Calculated Young's modulus, bulk modulus and density of crystals of space group P2/m

The table lists Young's modulus, bulk modulus and density for 7 crystals of space group P2/m, calculated with GFN1-xTB in tblite.

| crystal | Young's modulus (GPa) | bulk modulus (GPa) | density (g/cm³) |
|---|---|---|---|
| Si5Sn | 98.6 | 78.65 | 3.07 |
| Ti6CN5 | 283.1 | 240.53 | 5.49 |
| Ti7MoN8 | 186.4 | 193.08 | 6.10 |
| HfTi7N8 | 279.3 | 226.29 | 7.02 |
| HfTi5N6 | 283.1 | 223.98 | 7.49 |
| IrRu3O8 | 185.5 | 170.66 | 7.99 |
| TaW7 | 396.1 | 312.37 | 18.21 |

The bulk modulus is highest for TaW7 (312.37 GPa) and lowest for Si5Sn (78.65 GPa). Crystals with a higher Young's modulus tend to have a higher bulk modulus. The tendency does not hold in every case. Compare HfTi5N6 and HfTi7N8: the former has the higher Young's modulus (283.1 GPa against 279.3 GPa), but its bulk modulus is lower (223.98 GPa against 226.29 GPa).